### Calculated formation energy, mean nearest-neighbour distance and density of crystals that contain zinc

The table below lists the formation energy, mean nearest-neighbour distance and density of 7 crystals that contain zinc, calculated with TPSS in VASP.

```
crystal    structure  formation energy (eV/atom)  mean nearest-neighbour distance (Å)  density (g/cm³)
Zn2SeS          P3m1                     −0.7132                                 2.38              4.7
Zn3PbTe4       P-43m                     −0.2633                                 2.75              5.7
ZnS         wurtzite                     −0.7746                                 2.35              4.0
ZnPb3Te4       P-43m                     −0.1841                                 2.88              5.7
TiZn       CsCl type                     −0.2151                                 2.68              6.3
ZnHg3     Cu3Au type                      0.1006                                 3.12             12.9
Ba2ZnN2       I4/mmm                     −0.4817                                 2.16              5.4
```

Density ranges from 4.0 g/cm³ for ZnS up to 12.9 g/cm³ for ZnHg3. By and large, density increases along with formation energy across these crystals. Against the tendency, ZnPb3Te4 shows a higher formation energy than TiZn (−0.1841 eV/atom vs. −0.2151 eV/atom), while its density is lower (5.7 g/cm³ vs. 6.3 g/cm³).